## Crystals that contain oxygen compared by minimum optical phonon frequency, formation energy and volume per atom

Below are 9 crystals that contain oxygen. The minimum optical phonon frequency, formation energy and volume per atom shown for them are MACE-MPA-0 results from MACE 0.3.16.

```
crystal     structure  min. optical phonon at Γ (cm⁻¹)  formation energy (eV/atom)  volume per atom (Å³)
MgSb2O5          Cmcm                          -204.82                       -1.73                 14.42
BaHfTi2O6      P4/mmm                          -168.45                       -2.86                 12.19
GaCuC2O6          R-3                            84.89                       -1.39                 10.08
SrPt3O6          Cmmm                            92.69                       -1.17                 12.73
AgO          P4_2/mmc                            91.77                       -0.23                 14.93
GeSn3O8           R-3                            88.45                       -1.68                 10.80
Sc2TiBiO6         R32                          -285.05                       -2.76                 12.77
Sr2RuBiO6      P4/mmm                          -133.93                       -1.83                 14.82
SrHfTiPbO6       Pmmm                          -240.92                       -2.98                 13.34
```

Put the formation energy next to the minimum optical phonon frequency. Where the formation energy is higher, the minimum optical phonon frequency is mostly higher as well. MgSb2O5 and BaHfTi2O6 break the pattern. The formation energy of MgSb2O5 is higher: -1.73 eV/atom against -2.86 eV/atom. But its minimum optical phonon frequency is lower: -204.82 cm⁻¹ against -168.45 cm⁻¹. 3 of the crystals contain titanium. Their average minimum optical phonon frequency comes to -231.47 cm⁻¹. The other crystals average 3.17 cm⁻¹. SrPt3O6 has the highest minimum optical phonon frequency here, 92.69 cm⁻¹. Sc2TiBiO6 has the lowest, -285.05 cm⁻¹. If you see a negative phonon frequency below, read it as imaginary. Imaginary frequencies mean the structure is not stable. It would not stay in this form.